Maximum shift of a host atom, density of states near the Fermi level and outward shift of the neighbours computed for tantalum vacancies

This table contains calculated values of the maximum shift of a host atom, density of states near the Fermi level and outward shift of the neighbours for 10 tantalum vacancies. The calculations were made with r2SCAN in VASP.

```
crystal,crystal structure,defect,max. shift of a host atom (Å),DOS within 0.4 eV of the Fermi level (states/eV per atom),mean outward shift of neighbours (Å)
TaC,P6_3mc,"Ta vacancy (site 2 of 2), cell of 31 atoms",0.6,0.354,0.2
Ta3CN2,Pmm2,"Ta vacancy (site 1 of 4), cell of 23 atoms",0.3,0.308,0.2
Ta5Si3,I4/mcm,"Ta vacancy (4-fold site), cell of 31 atoms",0.2,0.336,-0.2
Ta4NbN5,P-6m2,"Ta vacancy (site 2 of 2), cell of 39 atoms",0.2,0.176,0.1
TaGe2,P6_222,"Ta vacancy, cell of 26 atoms",0.1,0.314,-0.1
TaWMo2N4,P2/m,"Ta vacancy, cell of 31 atoms",0.1,0.417,0.0
ZrTa5C6,P-3m1,"Ta vacancy (site 2 of 3), cell of 35 atoms",0.1,0.249,0.0
TaSiC2,R3m,"Ta vacancy, cell of 27 atoms",0.1,0.235,0.1
Ta2C,CdI2 type,"Ta vacancy, cell of 26 atoms",0.1,0.369,0.1
HfTa2C3,P-3m1,"Ta vacancy, cell of 23 atoms",0.1,0.216,0.1
```

Among the crystals listed, the density of states near the Fermi level is highest for the Ta vacancy in TaWMo2N4 at 0.417 states/eV per atom and lowest for the Ta vacancy in Ta4NbN5 at 0.176 states/eV per atom. Sorting by the density of states near the Fermi level does not bring the outward shift of the neighbours into any recognisable order. For the Ta vacancy in Ta3CN2 and the Ta vacancy in TaGe2, the density of states near the Fermi level is almost the same (0.308 states/eV per atom, 0.314 states/eV per atom), whereas the outward shift of the neighbours is clearly different (0.2 Å, -0.1 Å).